## Minimum direct gaps of crystals of space group R3c: calculated values

Calculations with mBJ in VASP 6.6.1 gave the minimum direct gaps of 9 crystals of space group R3c, which the table reports. Structural relaxation was done in advance, with PBEsol. The mean atomic mass requires no calculation. It is fixed by the formula.

```
crystal  mean atomic mass (u)  minimum direct gap (eV)
NaSbS3                  48.19                    0.710
NaVS3                   34.02                    0.783
NaNbS3                  42.42                    1.100
NaTaS3                  60.02                    1.264
Ag3BiO3                 82.94                    2.196
BiFeO3                  62.56                    2.419
Ag3PO3                  57.51                    2.562
Ag3SbO3                 70.48                    2.716
Ag3AsO3                 63.79                    3.055
```

In most cases, a higher mean atomic mass goes with a larger minimum direct gap. Ag3BiO3 and Ag3PO3 depart from this tendency. The mean atomic mass of Ag3BiO3 is higher (82.94 u against 57.51 u), but its minimum direct gap is smaller (2.196 eV against 2.562 eV). A mean minimum direct gap of 0.964 eV is found for the 4 crystals that contain sulfur, compared with 2.590 eV for the rest. The series Ag3PO3 2.562 eV, Ag3AsO3 3.055 eV, Ag3SbO3 2.716 eV, Ag3BiO3 2.196 eV varies a single element down its group. The minimum direct gap rises at some steps and falls at others.